## Table of defect formation energy and gap between filled and empty levels for point defects in crystals that contain silicon

This table gathers calculated defect formation energy and gap between filled and empty levels for 10 point defects in crystals that contain silicon. The calculations were done in the unnamed plane-wave code with r2SCAN+rVV10.

```
crystal,crystal structure,defect,defect formation energy (eV),gap between filled and empty levels (eV)
Si6Ge3Sn,Imm2,"O interstitial, cell of 31 atoms",-3.1,0.31
NiRuSiGe,P2_1,"Si-on-Ru antisite, cell of 32 atoms",3.6,0.00
Cs2SiF6,Fm-3m,"Cu interstitial, cell of 37 atoms",3.9,1.05
Si3GeO8,P1,"O vacancy (site 2 of 8), cell of 23 atoms",4.4,5.07
Si9Sn,R3m,"Sn-on-Si antisite (site 9 of 9), cell of 30 atoms",-0.3,0.05
ZrHf2Si4SnO16,Immm,"Hf-on-Si antisite (site 2 of 2), cell of 24 atoms",-2.5,3.11
Si3Ge5Sn2,Imm2,"Ge vacancy (site 2 of 3), cell of 29 atoms",2.4,0.00
GeSiC2,P-6m2,"C vacancy (next to 3 Si), cell of 35 atoms",4.4,0.00
Si3N4,P6_3/m,"N vacancy (site 2 of 2), cell of 41 atoms",6.4,0.00
Si9GeSn2,P31m,"Cu interstitial, cell of 37 atoms",1.4,0.00
```

- Knowing the gap between filled and empty levels of a crystal here tells us little about its defect formation energy.
- The defect formation energy spans from −3.1 eV for the O interstitial in Si6Ge3Sn to 6.4 eV for the N vacancy in Si3N4.
- Averaged over the 5 crystals that contain tin, the defect formation energy is −0.4 eV. For the rest it is 4.5 eV.